### Results for crystals that contain scandium: band gap, volume per atom and density

We calculated the band gap, volume per atom and density of 10 crystals that contain scandium. The calculations used PBEsol and were run in Quantum ESPRESSO.

\begin{tabular}{lrrrr}
\hline
crystal & structure & band gap (eV) & volume per atom (Å³) & density (g/cm³) \\
\hline
Sc3AlIn2N6 & Pmm2 & 1.0 & 11.21 & 5.87 \\
ScZrCu2 & Pm & 0.0 & 16.83 & 6.49 \\
Sc3Zn2InO8 & R-3m & 2.9 & 11.96 & 5.04 \\
Y2ScInN4 & P4mm & 0.3 & 13.17 & 6.20 \\
Y2Sc2InN5 & Immm & 0.5 & 12.74 & 5.90 \\
Sc2InN3 & Cmcm & 1.3 & 13.59 & 5.02 \\
ScAlGaInN4 & P2/m & 0.8 & 10.36 & 6.26 \\
Sc3AlN4 & P-43m & 2.5 & 13.20 & 3.43 \\
Mg2ScTa & Pmm2 & 0.0 & 20.07 & 5.68 \\
Sc2O3 & R3m & 3.0 & 12.07 & 3.80 \\
\hline
\end{tabular}

As a tendency, the band gap is smaller in crystals whose density is higher. Compare ScAlGaInN4 with Mg2ScTa. The density is 6.26 g/cm³ for ScAlGaInN4 and 5.68 g/cm³ for Mg2ScTa. The band gap is 0.8 eV for ScAlGaInN4 and 0.0 eV for Mg2ScTa, so it is larger for the crystal with the higher density. Compare Sc3Zn2InO8 (density 5.04 g/cm³, band gap 2.9 eV) with Sc2InN3 (density 5.02 g/cm³, band gap 1.3 eV). The densities nearly match, the band gaps do not.

Measured band gaps are usually larger than those calculated with PBEsol.